### Results for point defects in crystals that contain bismuth: maximum gap near the Fermi level and change in volume per atom

The table below lists the maximum gap near the Fermi level and change in volume per atom of 14 point defects in crystals that contain bismuth, all of which were calculated with PBEsol in VASP.

```
crystal     crystal structure                      defect  max. gap near the Fermi level (eV)  change in volume (%)
Al3GaBiSb3               Pmm2  Sn-doped, cell of 32 atoms                               0.309                   2.3
ScBiO3                    R3c  Sn-doped, cell of 30 atoms                               2.875                   0.6
HfCoBi           half-Heusler  Ni-doped, cell of 24 atoms                               0.955                   0.4
ZrCoBi           half-Heusler  Sn-doped, cell of 24 atoms                               0.956                  -0.3
Li2NbBiO6                 R-3                    14.3% Sn                               1.578                  -0.4
AlFe2BiO6                  R3  Pb-doped, cell of 40 atoms                               0.200                  -0.4
NaLaMg4Bi4               P2/m                    12.5% Te                               0.451                  -0.5
BaMg2Bi2                P-3m1                      25% Sn                               0.253                  -0.6
Sc2Ni2BiSb                R3m                    14.3% Se                               0.218                  -0.8
Na3BiO4                  P2/c  Ge-doped, cell of 32 atoms                               1.857                  -2.6
InBiO3                    R32                      25% Zn                               1.866                  -2.8
ScFeBi2O6                  R3  Ti-doped, cell of 30 atoms                               0.806                  -2.9
Cs2AgBiBr6              Fm-3m  Mg-doped, cell of 40 atoms                               1.040                  -3.4
NaBiTe2                   R3m                      25% Mg                               0.337                  -7.3
```

The largest change in volume per atom in the table belongs to Sn-doped Al3GaBiSb3 (2.3 %), and the smallest to NaBiTe2 with 25% Mg (-7.3 %). Within this set, the change in volume per atom does not follow the maximum gap near the Fermi level in any recognisable way. Taking the mean change in volume per atom separately, we obtain -3.5 % for the 3 crystals that contain sodium and -0.8 % for all others.